## Table of Poisson's ratio and minimum direct gap for crystals that contain silicon

Using VASP with PBEsol, we computed Poisson's ratio and minimum direct gap for 15 crystals that contain silicon. The values follow.

\begin{tabular}{lrrr}
\hline
crystal & structure & Poisson's ratio & minimum direct gap (eV) \\
\hline
CdAg2SiS4 & I-42m & 0.379 & 1.03 \\
CdCuAgSiSe4 & I-4 & 0.360 & 0.25 \\
Li2HgSiTe4 & I-42m & 0.353 & 0.83 \\
MgSiP2 & I-42d & 0.315 & 1.15 \\
ZrSi3C4 & Amm2 & 0.306 & 1.53 \\
BaSiF6 & R-3m & 0.303 & 7.64 \\
GaSiO3 & P-31m & 0.286 & 3.75 \\
MgZnSi2O6 & R3 & 0.283 & 4.70 \\
SiGe2SnO8 & Pm & 0.267 & 1.71 \\
Si5Sn & I-4m2 & 0.244 & 0.19 \\
Si3Ge & R-3m & 0.227 & 0.31 \\
Si2Ge & I4\_1/amd & 0.220 & 0.36 \\
Cr2WSi6 & C222 & 0.203 & 0.43 \\
Si4SnC5 & I-4m2 & 0.194 & 1.10 \\
BaGaSiH & P3m1 & 0.185 & 0.92 \\
\hline
\end{tabular}

The minimum direct gap spans from 0.19 eV for Si5Sn to 7.64 eV for BaSiF6. No clear link between the minimum direct gap and the Poisson's ratio appears here. Mean minimum direct gap: 3.39 eV for the 3 crystals that contain oxygen, 1.31 eV for the others.